Calculated density and mean nearest-neighbour distance for crystals that contain selenium

This table covers 11 crystals that contain selenium. Their density and mean nearest-neighbour distance were calculated in VASP at the PBE level.

| crystal | density (g/cm³) | mean nearest-neighbour distance (Å) |
|---|---|---|
| Mg6Te5Se (P3m1) | 3.6 | 2.76 |
| Tl2CdSe2O6 (R-3m) | 6.5 | 2.02 |
| Nb2Se8I (I422) | 5.0 | 2.54 |
| Ga2Au2Te3Se (Fmm2) | 4.8 | 2.54 |
| Mg2Mn4SeS5 (P3m1) | 3.0 | 2.46 |
| GaAuSe2 (R3m) | 6.6 | 2.50 |
| SrSnSe2 (P4/mmm) | 5.1 | 3.10 |
| Cd2Hg2TeSe2S (Cmm2) | 6.4 | 2.66 |
| Ni2SeS (P-4m2) | 5.4 | 2.21 |
| CdSnSe2 (R-3m) | 6.3 | 2.93 |
| Zn2CdHgTe2Se2 (Cmm2) | 6.0 | 2.62 |

In this table, mean nearest-neighbour distance and density show no clear relation. Of all entries, SrSnSe2 has the largest mean nearest-neighbour distance, at 3.10 Å, and Tl2CdSe2O6 the smallest, at 2.02 Å. Mg2Mn4SeS5 and GaAuSe2 have nearly the same mean nearest-neighbour distance (2.46 Å and 2.50 Å) but clearly different densities (3.0 g/cm³ and 6.6 g/cm³).